Calculations with PBE, run in GPAW 26.7.0, supply the net spin moments per atom of the 16 crystals that contain sulfur in the table. Unlike the other columns, the mean atomic mass needs no calculation, since the formula fixes it.

| crystal | structure | mean atomic mass (u) | net moment per atom (μB) |
|---|---|---|---|
| MgCr4S8 | R3m | 37.6 | 0.769 |
| Cs2CoS2 | Ibam | 77.8 | 0.600 |
| MnCd4S5 | P3m1 | 66.5 | 0.500 |
| BaSrV2S6 | P-6m2 | 51.9 | 0.151 |
| Mn2SeS | C2/m | 55.2 | 0.000 |
| Cr2SO9 | Cmmm | 23.3 | 0.026 |
| MnS | NiAs type | 43.5 | 0.000 |
| TiCrS4 | Cmmm | 38.0 | 0.345 |
| CoNi2SO6 | R3 | 30.4 | 0.300 |
| MnCrS2 | Imm2 | 42.8 | 1.796 |
| VCrS4 | Cmmm | 38.5 | 0.488 |
| Mn3Co3S8 | R-3m | 42.7 | 0.427 |
| MnAgAsS3 | Cc | 55.7 | 0.833 |
| VSn3S8 | R-3m | 55.3 | 0.083 |
| Mg4MnS5 | P3m1 | 31.2 | 0.500 |
| Cr4AlCuS8 | F-43m | 39.6 | 0.857 |

Across the table, the mean atomic mass and the net spin moment per atom appear unrelated.